This table holds effective hole mass and mean nearest-neighbour distance of 10 sheets that contain zirconium. Each value is a PBE result from CP2K.

| crystal | hole mass (mₑ) | mean nearest-neighbour distance (Å) |
|---|---|---|
| ZrSe2 | 0.2 | 2.73 |
| ZrHfSe4 | 0.2 | 2.69 |
| Zr3Se5S | 0.2 | 2.64 |
| Zr2Se3S | 0.2 | 2.64 |
| Zr2SeS3 | 0.2 | 2.59 |
| Zr2Hf2Se3S5 | 0.2 | 2.58 |
| ZrS2 | 0.3 | 2.58 |
| ZrHfS4 | 0.3 | 2.55 |
| ZrPtSe3S | 0.3 | 2.54 |
| ZrTiSn2S8 | 0.7 | 2.50 |

2.73 Å for ZrSe2 is the largest mean nearest-neighbour distance listed. The smallest is 2.50 Å, for ZrTiSn2S8. Sorting by effective hole mass brings out an inverse trend. A larger effective hole mass generally means a smaller mean nearest-neighbour distance.